For 13 crystals of space group Cmm2, volume per atom and density were calculated with PBEsol, using VASP 6.6.1. The table gives the results.

```
crystal	volume per atom (Å³)	density (g/cm³)
Si5Sn3	24.89	4.1
Hf2TiNbS8	20.71	5.0
GaIn3Sb2P2	28.28	5.3
KNaMn2Fe2As4	18.27	5.3
Ba2SrTi3O9	12.47	5.8
Hf2TiNbSe8	23.83	6.6
Al5Cu4Ag3	14.84	6.6
Hf2TiNbO8	11.72	7.4
BaPd2SbP	22.55	7.4
Hf2VMoO8	11.40	7.7
VFe7B4	8.67	7.7
MnFe2PdB2	9.49	8.6
Li2Zn5Pt5	16.42	11.1
```

The table shows a tendency: a larger volume per atom goes mostly with a lower density. BaPd2SbP and Ba2SrTi3O9 go against this. BaPd2SbP has the larger volume per atom (22.55 Å³ against 12.47 Å³), yet its density is higher: 7.4 g/cm³ against 5.8 g/cm³.

BaPd2SbP is denser than Ba2SrTi3O9 even though its volume per atom is larger. The reason is mass: its atoms average 100.58 u against 43.32 u for Ba2SrTi3O9. Density is mean atomic mass over volume per atom, so this accounts for the difference. GaIn3Sb2P2 has the largest volume per atom in the table, 28.28 Å³. VFe7B4 has the smallest, 8.67 Å³. Averaged over the 3 crystals that contain oxygen, the volume per atom comes to 11.86 Å³. Over the others it comes to 18.80 Å³.